# Formation energies for a set of crystals that contain platinum

Values of formation energies were computed with PBE in Quantum ESPRESSO for 10 crystals that contain platinum. They are listed below. The mean atomic mass given in the table is obtained from the formula, not from the calculations.

```
crystal        structure  mean atomic mass (u)  formation energy (eV/atom)
NiPt3Si2Ge2           Pm                 105.7                     −0.5130
NiPt3S4             Pmmm                  96.5                     −0.3885
PtSi            wurtzite                 111.6                     −0.3917
Pt4Si3Ge             R3m                 117.2                     −0.4739
CaMgPt6O8           Pm-3                  85.2                     −0.9203
Ni2PdPtIr4Si8         Cm                  88.3                     −0.6279
PtRu3Si3Ge            Pm                  81.9                     −0.5278
Co2PdPtO4           P2/m                  60.4                     −0.8388
Al2CuPtRu2        P4/mmm                  85.8                     −0.4054
PtIrMo6             Pm-3                 120.4                     −0.0964
```

Of all crystals in the table, PtIrMo6 has the highest formation energy, at −0.0964 eV/atom. CaMgPt6O8 has the lowest, at −0.9203 eV/atom. The formation energy and the mean atomic mass tend to increase together: crystals with a higher formation energy mostly have a higher mean atomic mass. This does not hold for NiPt3S4 and Pt4Si3Ge: NiPt3S4 has the higher formation energy of the two, −0.3885 eV/atom compared with −0.4739 eV/atom, while its mean atomic mass of 96.5 u is lower than the 117.2 u of Pt4Si3Ge. Not all of these crystals are necessarily possible to make, and this is not shown by calculations of this kind. Some exist only on paper.